Films with (110) faces: band gap and ionisation energy

This table covers 13 films with (110) faces. Its columns hold the band gap and ionisation energy, which we obtain from PW91 calculations in Quantum ESPRESSO. The structures come from an earlier relaxation with PBEsol.

| crystal | crystal structure | film | band gap (eV) | ionisation energy (eV) |
|---|---|---|---|---|
| HgS(110) | zinc blende | 10.4 Å | 0.5 | 5.53 |
| LiAgCl2(110) | – | 7 Å, Ag at the surface | 2.0 | 6.07 |
| LiCl(110) | – | 7 Å, Li at the surface | 5.1 | 6.83 |
| InAs(110) | zinc blende | 12.9 Å | 0.6 | 4.87 |
| GaN(110) | zinc blende | 9.5 Å | 1.6 | 5.84 |
| TlBr(110) | rock salt | 18.6 Å | 2.2 | 5.24 |
| SiGe(110) | zinc blende | 5.9 Å, H-capped | 1.5 | 4.77 |
| PbS(110) | rock salt | 12.5 Å | 1.1 | 4.56 |
| Si3Ge2(110) | C2/m | 7.7 Å, H-capped | 1.5 | 4.88 |
| InP(110) | zinc blende | 12.5 Å | 1.1 | 5.21 |
| YScN2(110) | P4/mmm | 4.7 Å | 0.4 | 2.81 |
| HfNF(110) | half-Heusler | 16.3 Å | 3.2 | 4.97 |
| GaSb(110) | zinc blende | 10.8 Å | 0.5 | 4.51 |

LiCl(110) has the highest ionisation energy in the table, 6.83 eV, and YScN2(110) has the lowest ionisation energy, 2.81 eV. Crystals with a higher ionisation energy mostly have a larger band gap as well. The tendency fails for HgS(110) against SiGe(110): the ionisation energy of HgS(110) is higher (5.53 eV versus 4.77 eV), and still its band gap is smaller (0.5 eV versus 1.5 eV). Compare also GaN(110) and HfNF(110): the ionisation energy is 5.84 eV for GaN(110) and 4.97 eV for HfNF(110), so GaN(110) has the higher ionisation energy. The band gap, however, is smaller for GaN(110) (1.6 eV) than for HfNF(110) (3.2 eV).